For 15 crystals of two elements we calculated the minimum optical phonon frequency and phonon-limited resistivity at 300 K with PBEsol in the unnamed code. The values are set out in the following table.

| crystal | min. optical phonon at Γ (cm⁻¹) | resistivity from phonons at 300 K (μΩ cm) |
|---|---|---|
| TaW3 (Cmmm) | 95.88 | 4.6 |
| AlRu (WC type) | 232.75 | 6.1 |
| Cu2Ir (CdI2 type) | 92.96 | 8.9 |
| CuPt2 (I4/mmm) | 99.55 | 10.3 |
| WMo2 (I4/mmm) | 161.77 | 5.7 |
| ScP (P6_3/mmc) | 112.22 | 18.6 |
| ZrW2 (cubic Laves) | 134.69 | 11.5 |
| Cu7Pd (Fm-3m) | 106.31 | 2.4 |
| MgCu2 (cubic Laves) | 110.35 | 4.6 |
| Nb3Al5 (P4/mmm) | 124.11 | 47.2 |
| PtRh3 (P-6m2) | 69.70 | 12.1 |
| NbRh3 (Cu3Au type) | 154.97 | 8.2 |
| Al5Cu (Pmmm) | 97.58 | 4.8 |
| PtRh2 (Immm) | 130.16 | 5.8 |
| Al7Ir (Cmmm) | 94.51 | 15.6 |

The minimum optical phonon frequency shows no clear dependence on the phonon-limited resistivity at 300 K in these results.